Calculated effective electron mass, lattice parameter a and band gap of crystals of space group R3c

The table below lists the effective electron mass, lattice parameter a and band gap of 6 crystals of space group R3c, calculated at the AM05 level with SIESTA 5.4.2. The mean atomic mass given in the table follows from the composition alone and does not depend on the calculations.

| crystal | mean atomic mass (u) | electron mass (mₑ) | a (Å) | band gap (eV) |
|---|---|---|---|---|
| GaInO3 | 47 | 0.2 | 5.306 | 1.471 |
| AlInO3 | 38 | 0.3 | 5.178 | 2.228 |
| ZrCdO3 | 50 | 0.4 | 5.575 | 2.583 |
| LuGaO3 | 59 | 0.4 | 5.361 | 3.266 |
| AlGaO3 | 29 | 0.3 | 4.921 | 3.656 |
| ScGaO3 | 33 | 0.5 | 5.196 | 3.707 |

Among the crystals in the table, ZrCdO3 has the largest lattice parameter a (5.575 Å), whereas AlGaO3 has the smallest (4.921 Å). A higher mean atomic mass is mostly found in crystals whose lattice parameter a is also larger. For ZrCdO3 and LuGaO3 the tendency does not hold. With 5.575 Å, the lattice parameter a of ZrCdO3 is larger than the 5.361 Å of LuGaO3, yet its mean atomic mass, 50 u, is lower than 59 u.